Crystals of space group C2/m: densities of states near the Fermi level

We now look at 7 crystals of space group C2/m. Their densities of states near the Fermi level, as given below, come from PBE calculations carried out in GPAW. We take the crystal structures as relaxed earlier with LDA. The mean atomic mass is simply worked out from the formula, so it is not a result of the calculations.

```
crystal    mean atomic mass (u)  DOS within 0.2 eV of the Fermi level (states/eV per atom)
Be3Cu                        23                                                      0.156
KYAl8                        34                                                      0.284
TiNbAl6                      38                                                      0.319
RbKRe4As4                   117                                                      0.488
Nb2W3Mo2                    133                                                      0.458
CdNiPt2                     140                                                      0.969
Hf2Ta3                      180                                                      1.304
```

The density of states near the Fermi level ranges from 0.156 states/eV per atom for Be3Cu up to 1.304 states/eV per atom for Hf2Ta3. There is a general tendency for the density of states near the Fermi level to be higher in crystals whose mean atomic mass is higher. Not every pair follows this. Although Nb2W3Mo2 has a higher mean atomic mass than RbKRe4As4 (133 u against 117 u), its density of states near the Fermi level is lower (0.458 states/eV per atom against 0.488 states/eV per atom).